Crystals that contain nickel and their calculated longitudinal speed of sound, formation energy and bulk modulus

We consider 9 crystals that contain nickel. Their longitudinal speed of sound, formation energy and bulk modulus, given in the table, are results of MACE-MPA-0+D3(BJ) calculations carried out in MACE.

```
crystal         structure  longitudinal speed of sound (km/s)  formation energy (eV/atom)  bulk modulus (GPa)
NiRuSi2              P2_1                                6.96                     -0.6808               240.5
TiNiSi       half-Heusler                                6.97                     -0.7448               159.9
Ti4Ni4Si3Ge         P-43m                                6.70                     -0.7239               157.3
Zr3TiNi4Ge4         P-43m                                5.95                     -0.7383               156.2
ZrTi3Ni4Ge4         P-43m                                6.02                     -0.6786               154.1
Ti4Ni4SiGe3         P-43m                                6.20                     -0.6794               151.6
TiNiGe       half-Heusler                                5.98                     -0.6561               149.1
TiNiSn       half-Heusler                                5.42                     -0.5516               142.7
CsRbNi2Cl6          P-6m2                                3.23                     -1.3920                21.9
```

In most cases, the crystals whose longitudinal speed of sound is higher are also those whose bulk modulus is higher. One exception is Ti4Ni4SiGe3. Its longitudinal speed of sound of 6.20 km/s exceeds the 5.95 km/s of Zr3TiNi4Ge4, while its bulk modulus, at 151.6 GPa, is lower than that of Zr3TiNi4Ge4, at 156.2 GPa. Averaged over the 4 crystals that contain silicon, the bulk modulus is 177.3 GPa. For the remaining crystals the mean is 124.8 GPa.